For this exercise, 17 crystals that contain platinum were calculated with r2SCAN in VASP 6.6.1, and the table gives their mean nearest-neighbour distance and formation energy. Keep in mind that the mean atomic mass needs no calculation of this kind, since the formula alone fixes it.

| crystal | structure | mean atomic mass (u) | mean nearest-neighbour distance (Å) | formation energy (eV/atom) |
|---|---|---|---|---|
| PtPb4 | Ccce | 204.78 | 2.8962 | -0.18 |
| TaTlPt | half-Heusler | 193.47 | 2.7189 | -0.14 |
| AgAu2Pt3 | C2 | 181.17 | 2.7945 | 0.02 |
| MnPt2Sn | Heusler | 140.95 | 2.7803 | -0.51 |
| Co4Pt5 | I4/mmm | 134.57 | 2.5824 | -0.12 |
| MnPtSb | P4_2/mmc | 123.93 | 2.7181 | -0.46 |
| VPdPt | Fddd | 117.48 | 2.6753 | -0.47 |
| Pt3IrSi4 | Cm | 111.22 | 2.4086 | -0.74 |
| MgAlPt2 | P2_1 | 110.36 | 2.5828 | -0.95 |
| PtGeSb2TeSe4 | Cm | 106.08 | 2.5725 | -0.13 |
| CaPt2P2 | I4/mmm | 98.44 | 2.5001 | -0.82 |
| AlCu2Pt | Heusler | 87.29 | 2.5715 | -0.38 |
| NiPd3Pt4Si8 | Pm | 86.43 | 2.4033 | -0.60 |
| Cs2PtCl3F3 | Fmm2 | 69.36 | 2.3994 | -1.92 |
| Zr2NiPtSi4 | Cmc2_1 | 68.57 | 2.4944 | -0.50 |
| Al4Pt | Ccce | 60.60 | 2.5331 | -0.40 |
| Cs2PtH3F3 | Fmm2 | 57.88 | 2.0717 | -1.47 |

Crystals with a larger mean nearest-neighbour distance mostly have a higher mean atomic mass as well. Not every pair follows this. Although AlCu2Pt has a larger mean nearest-neighbour distance than Pt3IrSi4 (2.5715 Å against 2.4086 Å), its mean atomic mass is lower (87.29 u against 111.22 u).

With mean nearest-neighbour distances of 2.7189 Å and 2.7181 Å, TaTlPt and MnPtSb are close in mean nearest-neighbour distance, but their mean atomic masses (193.47 u and 123.93 u) are not. The largest mean nearest-neighbour distance in the table is that of PtPb4, at 2.8962 Å. At the other end stands Cs2PtH3F3, with 2.0717 Å.